### Density of states near the Fermi level and Fermi velocity of crystals of two elements

For 8 crystals of two elements, the density of states near the Fermi level and Fermi velocity were calculated with HISS. The calculations were done in the unnamed code. The table shows the results. A relaxation with r2SCAN was done first. The calculations here use the resulting structures.

```
crystal	structure	DOS within 0.2 eV of the Fermi level (states/eV per atom)	mean Fermi velocity (×10⁵ m/s)
PdPt	R-3m	1.03	5.15
Pd2Mo	Immm	0.48	6.29
NbPd2	Immm	0.47	7.00
PtAs	NiAs type	0.41	7.64
AuPd	R-3m	0.36	7.66
AgPd	R-3m	0.30	9.01
CuPd	R-3m	0.29	9.11
ThN	rock salt	0.37	9.64
```

When the density of states near the Fermi level is higher, the Fermi velocity is usually lower. One exception can be seen when ThN is compared with AgPd. ThN has the higher density of states near the Fermi level, 0.37 states/eV per atom against 0.30 states/eV per atom. But its Fermi velocity is higher, 9.64 ×10⁵ m/s against 9.01 ×10⁵ m/s. The series CuPd 0.29 states/eV per atom, AgPd 0.30 states/eV per atom, AuPd 0.36 states/eV per atom follows one group of the periodic table downward. The density of states near the Fermi level becomes larger at every step.